## Computed volume per atom and density of crystals of space group Amm2 that contain nitrogen

We calculated the volume per atom and density of 8 crystals of space group Amm2 that contain nitrogen with PET-OMAD-S in UPET. The table gives the values. Unlike the other columns, the mean atomic mass did not come from the calculations. It followed directly from the formula.

| crystal | volume per atom (Å³) | mean atomic mass (u) | density (g/cm³) |
|---|---|---|---|
| Al3Ga3As2N4 | 14.787 | 41.3 | 4.64 |
| TaV2CN2 | 9.331 | 53.8 | 9.58 |
| TaNbV4N6 | 9.073 | 46.8 | 8.57 |
| MoPN3 | 13.257 | 33.8 | 4.23 |
| VW2CN2 | 9.646 | 76.4 | 13.16 |
| In4P3N | 22.683 | 70.8 | 5.18 |
| TaNbN2 | 10.658 | 75.5 | 11.76 |
| Al3B3AsN5 | 11.393 | 21.5 | 3.14 |

VW2CN2 gave the highest density of all the crystals listed (13.16 g/cm³), and Al3B3AsN5 gave the lowest density (3.14 g/cm³). Across the table, the mean atomic mass was generally higher for crystals whose density was higher. TaV2CN2 did not follow this tendency. Its density was higher than that of In4P3N (9.58 g/cm³ against 5.18 g/cm³), yet its mean atomic mass was lower, at 53.8 u against 70.8 u. The volume per atom explained the result: 22.683 Å³ for In4P3N against 9.331 Å³ for TaV2CN2. This difference more than made up for the heavier atoms of In4P3N, so In4P3N was the less dense crystal. The 3 crystals that contain vanadium had a mean density of 10.44 g/cm³, against 5.79 g/cm³ for the remaining crystals.